# Point defects in crystals that contain sulfur compared by maximum gap near the Fermi level and change in volume per atom

Below are rVV10 values of maximum gap near the Fermi level and change in volume per atom for 10 point defects in crystals that contain sulfur, obtained with the unnamed plane-wave code.

<table>
<tr><th>crystal</th><th>crystal structure</th><th>defect</th><th>max. gap near the Fermi level (eV)</th><th>change in volume (%)</th></tr>
<tr><td>W2SeS3</td><td>P3m1</td><td>I-doped, cell of 24 atoms</td><td>0.414</td><td>3.76</td></tr>
<tr><td>Bi2S2O</td><td>Cmme</td><td>Te-doped, cell of 30 atoms</td><td>0.779</td><td>3.12</td></tr>
<tr><td>Ga8Se5S3</td><td>P3m1</td><td>Te-doped, cell of 48 atoms</td><td>0.442</td><td>1.76</td></tr>
<tr><td>As2S3</td><td>C2/m</td><td>Se-doped, cell of 30 atoms</td><td>0.591</td><td>1.08</td></tr>
<tr><td>WMoS4</td><td>Cm</td><td>Se-doped, cell of 36 atoms</td><td>0.866</td><td>0.72</td></tr>
<tr><td>GaS</td><td>P6_3/mmc</td><td>Hg-doped, cell of 32 atoms</td><td>0.716</td><td>0.29</td></tr>
<tr><td>MoSeS</td><td>P-6m2</td><td>12.5% P</td><td>0.439</td><td>−0.50</td></tr>
<tr><td>MoS2</td><td>P6_3/mmc</td><td>Cr-doped, cell of 24 atoms</td><td>0.558</td><td>−1.13</td></tr>
<tr><td>Ge2SeS</td><td>Pm</td><td>25% As</td><td>0.601</td><td>−1.34</td></tr>
<tr><td>Bi2Te2S</td><td>R-3m</td><td>Mg-doped, cell of 35 atoms</td><td>0.357</td><td>−1.98</td></tr>
</table>

Maximum gap near the Fermi level and change in volume per atom show no clear relation in this table. Averaged over the 4 crystals that contain selenium, the maximum gap near the Fermi level is 0.474 eV. The remaining crystals average 0.644 eV. Se-doped WMoS4 has the largest maximum gap near the Fermi level (0.866 eV), Mg-doped Bi2Te2S the smallest (0.357 eV). The maximum gap near the Fermi level barely separates Se-doped As2S3 (0.591 eV) from Ge2SeS with 25% As (0.601 eV), whereas the change in volume per atom does: 1.08 % against −1.34 %.